# Computed Fermi velocities of crystals of two elements

The table holds calculated Fermi velocities. It covers 14 crystals of two elements. The method is revPBE, and the program is SIESTA. The structures used here come from an earlier relaxation with PBE. The mean atomic mass is not a result of the calculations. It follows from the formula.

| crystal | structure | mean Fermi velocity (×10⁵ m/s) | mean atomic mass (u) |
|---|---|---|---|
| TaN | rock salt | 10.2 | 97.5 |
| HfN | rock salt | 11.0 | 96.2 |
| ZrNb2 | Fmmm | 4.0 | 92.3 |
| CoAg | R-3m | 3.5 | 83.4 |
| ZrCu | CsCl type | 2.9 | 77.4 |
| ZrNi | Cmcm | 3.0 | 75.0 |
| Co3Rh | Cmmm | 2.7 | 69.9 |
| Ti3Sn | Cu3Au type | 1.8 | 65.6 |
| FeCo3 | Cu3Au type | 3.5 | 58.2 |
| NbN | rock salt | 8.7 | 53.5 |
| AlNi3 | Cu3Au type | 2.2 | 50.8 |
| LiZn | Fd-3m | 10.1 | 36.2 |
| VN | rock salt | 4.3 | 32.5 |
| TiN | rock salt | 7.1 | 30.9 |

The Fermi velocity ranges from 1.8 ×10⁵ m/s for Ti3Sn to 11.0 ×10⁵ m/s for HfN. Knowing the Fermi velocity of a crystal here says little about its mean atomic mass. TaN and LiZn share almost the same Fermi velocity: 10.2 ×10⁵ m/s against 10.1 ×10⁵ m/s. Their mean atomic mass differs clearly: 97.5 u against 36.2 u. In VN 4.3 ×10⁵ m/s, NbN 8.7 ×10⁵ m/s, TaN 10.2 ×10⁵ m/s, one element goes down its group of the periodic table. The Fermi velocity increases steadily along the series.